### Calculated band gap, surface energy and mean nearest-neighbour distance of films with (110) faces

Below are 8 films with (110) faces with their band gap, surface energy and mean nearest-neighbour distance, calculated with PBEsol using GPAW 26.7.0.

```json
[
  {"crystal": "PtRu(110)", "crystal structure": "P4/mmm", "film": "9.5 Å", "band gap (eV)": 0.0, "surface energy (J/m²)": 2.8, "mean nearest-neighbour distance (Å)": 2.6369},
  {"crystal": "WSi2(110)", "crystal structure": "I4/mmm", "film": "9.1 Å", "band gap (eV)": 0.0, "surface energy (J/m²)": 2.5, "mean nearest-neighbour distance (Å)": 2.5246},
  {"crystal": "InFeCo2(110)", "crystal structure": "Heusler", "film": "6.2 Å", "band gap (eV)": 0.0, "surface energy (J/m²)": 1.9, "mean nearest-neighbour distance (Å)": 2.4787},
  {"crystal": "ZnO(110)", "crystal structure": "rock salt", "film": "7.5 Å", "band gap (eV)": 0.0, "surface energy (J/m²)": 1.7, "mean nearest-neighbour distance (Å)": 2.0574},
  {"crystal": "CaSe(110)", "crystal structure": "rock salt", "film": "6.2 Å", "band gap (eV)": 1.2, "surface energy (J/m²)": 0.9, "mean nearest-neighbour distance (Å)": 2.8907},
  {"crystal": "YVO4(110)", "crystal structure": "I4_1/amd", "film": "7.5 Å", "band gap (eV)": 2.7, "surface energy (J/m²)": 0.8, "mean nearest-neighbour distance (Å)": 1.8010},
  {"crystal": "TiO2(110)", "crystal structure": "C2/m", "film": "7.1 Å", "band gap (eV)": 2.8, "surface energy (J/m²)": 0.7, "mean nearest-neighbour distance (Å)": 1.8218},
  {"crystal": "InSb(110)", "crystal structure": "zinc blende", "film": "11.5 Å", "band gap (eV)": 0.6, "surface energy (J/m²)": 0.5, "mean nearest-neighbour distance (Å)": 2.8032}
]
```

Averaged over the 3 crystals that contain oxygen, the band gap is 1.8 eV. For the others it is 0.4 eV. The surface energy mostly goes down as the band gap goes up. YVO4(110) and InSb(110) are an exception. YVO4(110) has a larger band gap than InSb(110) (2.7 eV and 0.6 eV), but a higher surface energy (0.8 J/m² and 0.5 J/m²).